For this report, the formation energy and estimated Vickers hardness of 12 crystals of space group Imm2 were calculated with PET-OMat-S using UPET, and the results are collected in the following table. This type of calculation does not reveal whether each of these crystals can be made, and some of them have only been proposed on paper.

```
crystal       formation energy (eV/atom)  estimated Vickers hardness (GPa)
Si9Sn                              0.053                                 8
GaInBAs3                           0.029                                 6
Si3Ge7                             0.013                                 7
AlIn2As2N                         -0.163                                 2
Al2In3Sb3As2                      -0.171                                 4
AlIn2SbP2                         -0.218                                 4
In3AsP2                           -0.229                                 4
AlGa2As2N                         -0.304                                 8
Ga2InAsP2                         -0.318                                 6
Al2GaSbP2                         -0.373                                 6
Al2GaP2N                          -0.513                                 9
Al3AsP2                           -0.576                                 7
```

There is no clear link between the estimated Vickers hardness and the formation energy in the data collected here.